# Calculated longitudinal speed of sound and formation energy across crystals that contain nitrogen

The values of longitudinal speed of sound and formation energy in the table come from PET-OMAD-S calculations in UPET on 18 crystals that contain nitrogen. We derive the mean atomic mass from the formula, not from the calculations.

| crystal | structure | mean atomic mass (u) | longitudinal speed of sound (km/s) | formation energy (eV/atom) |
|---|---|---|---|---|
| Hf3WCN3 | P4mm | 96.7 | 5.621 | -1.2704 |
| Ti2W2CN | Imm2 | 81.6 | 5.575 | -0.6799 |
| ZrTaN2 | P-6 | 75.0 | 6.609 | -1.5088 |
| TaNbCN | Cm | 75.0 | 6.682 | -0.8564 |
| Zr2Hf2CN3 | Cm | 74.2 | 6.509 | -1.7599 |
| ZrHfNb2N4 | P-6m2 | 63.9 | 6.790 | -1.6277 |
| TaNb4CN4 | Amm2 | 62.1 | 7.496 | -1.1569 |
| Ta2Nb2V3N7 | C2/m | 57.0 | 6.457 | -1.1670 |
| AlIn4N5 | R3m | 55.6 | 5.792 | -0.2343 |
| Ga4AsPN2 | P-42m | 51.6 | 6.078 | -0.2260 |
| Y2Sc2InN5 | C2/m | 45.3 | 7.359 | -1.5151 |
| ScGaInN3 | P2_1/m | 45.3 | 6.979 | -0.6584 |
| Sc3AlGaIn3N8 | Cm | 43.0 | 7.317 | -0.8514 |
| ScAlInN3 | C2/m | 38.1 | 7.785 | -0.9864 |
| CaMg2AsN | P4/mmm | 35.5 | 6.889 | -0.9144 |
| YSc2AlN4 | Cmme | 32.7 | 8.990 | -1.6630 |
| ScAl2Ga3N6 | P-4m2 | 32.7 | 7.743 | -1.0527 |
| MgGeN2 | R-3m | 31.2 | 8.502 | -0.5201 |

YSc2AlN4 shows the highest longitudinal speed of sound in the table (8.990 km/s), while Ti2W2CN shows the lowest (5.575 km/s). Crystals with a higher longitudinal speed of sound mostly have a lower mean atomic mass. TaNbCN and AlIn4N5 run against this tendency: TaNbCN has the higher longitudinal speed of sound of the two (6.682 km/s against 5.792 km/s), yet its mean atomic mass, 75.0 u, is higher than that of AlIn4N5, 55.6 u. ZrHfNb2N4 and CaMg2AsN have nearly the same longitudinal speed of sound (6.790 km/s and 6.889 km/s) but clearly different values of the mean atomic mass (63.9 u and 35.5 u). The 6 crystals that contain scandium have a mean longitudinal speed of sound of 7.696 km/s, the others one of 6.583 km/s.